### Tabulated mean nearest-neighbour distance, formation energy and density for crystals that contain molybdenum

For 9 crystals that contain molybdenum, the mean nearest-neighbour distance, formation energy and density were calculated with LDA in SIESTA 5.4.2, and the results are collected in the following table. The mean atomic mass is included for comparison. It is obtained from the formula rather than from the calculations.

| crystal | structure | mean atomic mass (u) | mean nearest-neighbour distance (Å) | formation energy (eV/atom) | density (g/cm³) |
|---|---|---|---|---|---|
| MoSnS4 | P2_1/m | 57.1 | 2.47 | -0.6771 | 4.936 |
| NbReMo2S8 | P-6m2 | 60.6 | 2.40 | -1.1359 | 5.920 |
| MoSi2 | P6_222 | 50.7 | 2.54 | -0.5624 | 6.449 |
| Ti2NbMoC4 | Cmm2 | 41.6 | 2.16 | -0.2014 | 6.566 |
| ZrMoTe2Se2 | Pm | 100.1 | 2.64 | -0.6642 | 7.058 |
| MoGeSnC | R3m | 74.8 | 2.21 | 0.5884 | 7.224 |
| NbMoTe2Se2 | Pm | 100.3 | 2.62 | -0.5476 | 7.310 |
| TaNbMo2As8 | P1 | 88.8 | 2.57 | -0.4037 | 8.639 |
| Nb2W3Mo3 | R-3m | 128.1 | 2.73 | -0.0716 | 13.565 |

The formation energy ranges from -1.1359 eV/atom for NbReMo2S8 to 0.5884 eV/atom for MoGeSnC. Crystals with a higher formation energy tend to have a higher density as well. The tendency does not hold for Ti2NbMoC4 and NbMoTe2Se2. Here Ti2NbMoC4 has the higher formation energy (-0.2014 eV/atom, against -0.5476 eV/atom for NbMoTe2Se2), but its density, 6.566 g/cm³, is lower than the 7.310 g/cm³ found for NbMoTe2Se2.